# Table of density of states near the Fermi level and change in volume per atom for point defects in crystals that contain sulfur

The density of states near the Fermi level and change in volume per atom shown here were obtained from PBE+D3(BJ) calculations in the unnamed code for 16 point defects in crystals that contain sulfur.

```
crystal      crystal structure                                                              defect  DOS within 0.4 eV of the Fermi level (states/eV per atom)  change in volume (%)
Pt2Se3S                   P3m1                                          Br-doped, cell of 24 atoms                                                      0.285                  1.80
Ge5Se3S7                  P3m1                                                            14.3% Cl                                                      0.247                  2.09
Cu2TeS                    P4mm                                                            12.5% Sb                                                      0.500                  1.90
TiNbW2Se4S4              P-6m2                                                            6.25% Sb                                                      0.484                 −0.27
ReMoSe2S2                   Cm                                           P-doped, cell of 24 atoms                                                      0.333                 −0.45
VMoS4                    P-6m2                                           I-doped, cell of 24 atoms                                                      0.359                  1.78
NbMoSe2S2                P-6m2                                                              25% Cl                                                      0.608                 −1.11
NbWS4                    P-6m2                    6.25% Cl, +3% biaxial strain in the (0001) plane                                                      0.424                 −0.97
Zr3TiSe7S                 P3m1                                          As-doped, cell of 36 atoms                                                      0.276                 −0.96
TaWSe3S                   P3m1                                          Nb-doped, cell of 24 atoms                                                      0.382                 −0.09
NbMoS4                   P-6m2  Sb-doped, +3% biaxial strain in the (0001) plane, cell of 24 atoms                                                      0.237                  0.23
NbSbS4                   P-6m2                                                             14.3% W                                                      0.501                 −0.24
Pt3Se4S2                 P-3m1                                          In-doped, cell of 36 atoms                                                      0.199                  1.67
HfNbS4                   P-3m1                                           V-doped, cell of 24 atoms                                                      0.325                 −0.47
Pt2TeSe2S                   Pm                                           N-doped, cell of 24 atoms                                                      0.300                 −1.82
V2TeSeS2                  P3m1                                                              25% In                                                      0.594                  5.39
```

Of all the crystals in the table, NbMoSe2S2 with 25% Cl had the highest density of states near the Fermi level (0.608 states/eV per atom), and In-doped Pt3Se4S2 had the lowest density of states near the Fermi level (0.199 states/eV per atom). Within this set of crystals, density of states near the Fermi level and change in volume per atom showed no clear connection. Splitting the table into the 3 crystals that contain platinum and the rest gave a mean density of states near the Fermi level of 0.261 states/eV per atom for the first group and 0.405 states/eV per atom for the second.